# Calculated Fermi velocities for crystals that contain carbon

Below are calculated Fermi velocities for 10 crystals that contain carbon. Method: PBE, program: FLEUR MaX-R8.1. Before these calculations, the structures had been relaxed with PBEsol. Mean atomic mass is listed for reference. It follows from the formula.

```
crystal  structure  mean atomic mass (u)  mean Fermi velocity (×10⁵ m/s)
GdC      rock salt                 84.63                           4.105
TaNbC2       P-4m2                 74.47                           6.074
NbWCN        P-6m2                 75.69                           5.039
NbC      rock salt                 52.46                           8.163
ZrTiC2      P4/mmm                 40.78                           4.854
Nb2CN         R-3m                 52.96                           7.241
WSiC2        P-4m2                 58.99                           4.041
ZrAlC2      P4/mmm                 35.56                           4.431
TiTaC2      P4/mmm                 63.21                           6.855
TiNbAsC        R3m                 56.93                           2.986
```

Mean atomic mass and Fermi velocity show no clear connection in this set of crystals.